Films with (100) faces: density of states near the Fermi level and work function

Below are r2SCAN+rVV10 results for 16 films with (100) faces. The calculations were run in VASP 6.6.1 and give the density of states near the Fermi level and work function of each crystal. The crystal structures were relaxed beforehand with r2SCAN.

| crystal | crystal structure | film | DOS within 0.2 eV of the Fermi level (states/eV per atom) | work function (eV) |
|---|---|---|---|---|
| VO2(100) | P4_2/mnm | 11.3 Å | 0.34 | 6.0 |
| NiAs2(100) | Pnnm | 7.1 Å | 0.47 | 5.0 |
| RuB2(100) | Pmmn | 4.3 Å | 0.36 | 5.0 |
| CoPtSiGe(100) | Pmn2_1 | 8.7 Å | 0.52 | 4.9 |
| RuC2(100) | Pmmn | 6.4 Å | 0.60 | 4.8 |
| CrP2(100) | C2/m | 14.1 Å | 0.34 | 4.7 |
| TiNiGe2(100) | Pmn2_1 | 7.7 Å | 0.56 | 4.5 |
| ZnAl4Ni(100) | I422 | 15.1 Å | 0.34 | 4.4 |
| VWSi4(100) | Cmmm | 11.2 Å | 0.60 | 4.2 |
| ZrTiSi3Ge(100) | C2 | 6.5 Å | 0.55 | 4.2 |
| ThSb2(100) | P4/nmm | 6.5 Å | 0.79 | 4.2 |
| Nb2Mo3(100) | C2/m | 13.0 Å | 0.71 | 4.1 |
| Ti2Mo3(100) | C2/m | 19.0 Å | 0.98 | 3.6 |
| TiAl(100) | P4/nmm | 9.8 Å | 0.88 | 3.5 |
| MgSc2Ga2(100) | P4/mbm | 3.6 Å | 1.16 | 3.4 |
| Sr2AlPd2(100) | Fdd2 | 7.7 Å | 0.68 | 3.0 |

Work function and density of states near the Fermi level tend to move in opposite directions. Where the work function is larger, the density of states near the Fermi level is usually lower. The trend does not hold for CoPtSiGe(100) and ZnAl4Ni(100). CoPtSiGe(100) has a larger work function than ZnAl4Ni(100) (4.9 eV and 4.4 eV). Its density of states near the Fermi level of 0.52 states/eV per atom is still higher than the 0.34 states/eV per atom of ZnAl4Ni(100). NiAs2(100) and CrP2(100) likewise depart from the tendency. Of the two, NiAs2(100) has the larger work function (5.0 eV against 4.7 eV). Its density of states near the Fermi level (0.47 states/eV per atom) is still higher than that of CrP2(100) (0.34 states/eV per atom).